Below are the calculated band gap and Young's modulus of 13 crystals of three elements. The calculations used PBEsol as implemented in VASP. Band gaps calculated with PBEsol are usually smaller than measured ones.

| crystal | band gap (eV) | Young's modulus (GPa) |
|---|---|---|
| K2CuP (Cmcm) | 1.1 | 31 |
| GaIn2Sb3 (I-4m2) | 0.0 | 58 |
| TiSiO4 (I-4) | 4.1 | 70 |
| Y2CdHg (P4/mmm) | 0.0 | 74 |
| SnPb2Se3 (P-3m1) | 0.0 | 78 |
| ScBS3 (R-3c) | 1.3 | 87 |
| CaMg2As2 (P-3m1) | 1.1 | 92 |
| Sc2CuAg (P4/mmm) | 0.0 | 96 |
| LiAlAu2 (Heusler) | 0.0 | 104 |
| PbBiO3 (cubic perovskite) | 0.0 | 129 |
| PdRuSi2 (P4/mmm) | 0.0 | 160 |
| Mg4SnN4 (P-43m) | 0.7 | 194 |
| AgPO3 (Fd-3m) | 0.6 | 238 |

Sorting the crystals by band gap does not bring any clear order into their Young's moduli. The Young's modulus ranges from 31 GPa for K2CuP to 238 GPa for AgPO3.